For this exercise we took 18 crystals of space group P4/mmm and calculated their density of states near the Fermi level and formation energy with PBE, using VASP. The results are in the table.

<table>
<tr><th>crystal</th><th>DOS within 0.2 eV of the Fermi level (states/eV per atom)</th><th>formation energy (eV/atom)</th></tr>
<tr><td>NbCo2Ni</td><td>1.335</td><td>0.0750</td></tr>
<tr><td>CuRu3</td><td>1.298</td><td>0.2319</td></tr>
<tr><td>Mn5Pt2Re</td><td>0.783</td><td>-0.1579</td></tr>
<tr><td>Mn6GaInC2</td><td>0.766</td><td>-0.1024</td></tr>
<tr><td>RbLaRu2O6</td><td>0.700</td><td>-1.6898</td></tr>
<tr><td>CuRe</td><td>0.613</td><td>0.3731</td></tr>
<tr><td>CoNiSi2</td><td>0.566</td><td>-0.3531</td></tr>
<tr><td>ZnCdTe2</td><td>0.503</td><td>-0.1924</td></tr>
<tr><td>Al3Co</td><td>0.454</td><td>-0.2733</td></tr>
<tr><td>TiVC2</td><td>0.432</td><td>-0.6822</td></tr>
<tr><td>LaLuTi2O6</td><td>0.420</td><td>-3.0305</td></tr>
<tr><td>Fe2SnPbO6</td><td>0.404</td><td>-1.0910</td></tr>
<tr><td>La2MnFeO6</td><td>0.310</td><td>-2.5046</td></tr>
<tr><td>Ba2NbFeO6</td><td>0.242</td><td>-2.4979</td></tr>
<tr><td>Cd2TeS</td><td>0.233</td><td>-0.2997</td></tr>
<tr><td>Li2MgSb</td><td>0.215</td><td>-0.4304</td></tr>
<tr><td>Ca2CuBiO4</td><td>0.201</td><td>-1.5609</td></tr>
<tr><td>Ba2NbBiO6</td><td>0.114</td><td>-2.3445</td></tr>
</table>

When we sorted the crystals by formation energy, the density of states near the Fermi level mostly rose along with it: where the formation energy was higher, the density of states near the Fermi level was usually higher too. The trend breaks for Cd2TeS and RbLaRu2O6. Although the formation energy of Cd2TeS is higher (-0.2997 eV/atom, compared with -1.6898 eV/atom for RbLaRu2O6), the density of states near the Fermi level of Cd2TeS is lower (0.233 states/eV per atom, compared with 0.700 states/eV per atom). The highest formation energy in the table belonged to CuRe, with 0.3731 eV/atom, and the lowest to LaLuTi2O6, with -3.0305 eV/atom. Averaged over the 7 crystals that contain oxygen, the formation energy was -2.1027 eV/atom. Averaged over the others, it was -0.1647 eV/atom.